This report covers 10 crystals that contain antimony. Their volume per atom and density were obtained from MACE-MPA-0 calculations carried out in MACE 0.3.16 and are given in the following table.

```
crystal,structure,volume per atom (Å³),density (g/cm³)
Al6SbN5,Cm,13.7,3.576
Ta2Fe2BiSb,P-4m2,17.5,12.742
ScNbGa2Sb2,Amm2,20.0,7.199
IrSbTe,Pca2_1,22.6,10.796
Al5Sb2AsP2,C2,24.3,3.515
AlGa2In2SbAs4,Cm,27.1,5.017
Ga6InSb5P2,R3m,28.0,5.107
Y4Bi3Sb,Pm-3m,31.5,7.278
K3Au3Sb2,R-3m,32.0,6.176
BaCd2Sb2,P-3m1,33.2,6.057
```

The highest density in the table belongs to Ta2Fe2BiSb (12.742 g/cm³), the lowest to Al5Sb2AsP2 (3.515 g/cm³). No clear relation between volume per atom and density is apparent in this table. For reference, the density follows from dividing the mean atomic mass by the volume per atom. A factor of 1.6605 converts the quotient from u/Å³ to g/cm³.